### Lattice parameter a and minimum optical phonon frequency of crystals with the half-Heusler structure

This table gives calculated values of the lattice parameter a and minimum optical phonon frequency for 8 crystals with the half-Heusler structure. The calculations used MACE-MPA-0 as implemented in MACE 0.3.16.

```json
[
  {"crystal": "LiAlSi", "a (Å)": 5.9122, "min. optical phonon at Γ (cm⁻¹)": 309},
  {"crystal": "TiPtSi", "a (Å)": 5.9033, "min. optical phonon at Γ (cm⁻¹)": 245},
  {"crystal": "ZrPtSi", "a (Å)": 6.1210, "min. optical phonon at Γ (cm⁻¹)": 217},
  {"crystal": "HfPtSi", "a (Å)": 6.0876, "min. optical phonon at Γ (cm⁻¹)": 174},
  {"crystal": "AlGaAu", "a (Å)": 6.1129, "min. optical phonon at Γ (cm⁻¹)": 149},
  {"crystal": "LuAuSn", "a (Å)": 6.6401, "min. optical phonon at Γ (cm⁻¹)": 116},
  {"crystal": "NiReP", "a (Å)": 5.4613, "min. optical phonon at Γ (cm⁻¹)": 44},
  {"crystal": "NiPbC", "a (Å)": 5.7394, "min. optical phonon at Γ (cm⁻¹)": -124}
]
```

Of the crystals in the table, LiAlSi has the highest minimum optical phonon frequency at 309 cm⁻¹, and NiPbC has the lowest, at -124 cm⁻¹. In this table, the lattice parameter a and the minimum optical phonon frequency show no clear relation to each other. Of the crystals listed, 4 contain silicon. Their mean minimum optical phonon frequency is 236 cm⁻¹, while that of the others is 46 cm⁻¹. Along TiPtSi 245 cm⁻¹, ZrPtSi 217 cm⁻¹, HfPtSi 174 cm⁻¹, one element changes down a single group, and each step brings a smaller value of the minimum optical phonon frequency. When a phonon frequency in the table is negative, it is in fact imaginary, and the structure cannot be stable in the form shown.